Table of work function and density of states near the Fermi level for films with (100) faces that contain oxygen

The following work function and density of states near the Fermi level of 9 films with (100) faces that contain oxygen were calculated with VASP at the r2SCAN level. All crystal structures are those relaxed with PBEsol before the present runs.

| crystal | crystal structure | film | work function (eV) | DOS within 0.2 eV of the Fermi level (states/eV per atom) |
|---|---|---|---|---|
| NbWO4(100) | P-42_1m | 7.4 Å | 4.808 | 0.13 |
| TiWO4(100) | Pmma | 7.9 Å | 4.681 | 0.18 |
| W2SO3(100) | – | 10 Å, S at the surface | 4.756 | 0.37 |
| IrO2(100) | – | 9 Å, O at the surface | 6.468 | 0.69 |
| Ca2CuCl2O2(100) | I4/mmm | 9.6 Å | 4.468 | 0.15 |
| RuO2(100) | rutile | 6.7 Å | 5.780 | 0.61 |
| TiNbO4(100) | – | 10 Å, O at the surface | 4.771 | 0.38 |
| HfWO4(100) | Cmmm | 10.1 Å | 4.778 | 0.45 |
| IrWO4(100) | Cmmm | 13.1 Å | 5.883 | 0.44 |

Crystals with a larger work function mostly have a higher density of states near the Fermi level as well, though not without exception. NbWO4(100) and W2SO3(100) go against this tendency: NbWO4(100) has the larger work function (4.808 eV against 4.756 eV), yet its density of states near the Fermi level is lower (0.13 states/eV per atom against 0.37 states/eV per atom). The density of states near the Fermi level ranges from 0.13 states/eV per atom for NbWO4(100) to 0.69 states/eV per atom for IrO2(100).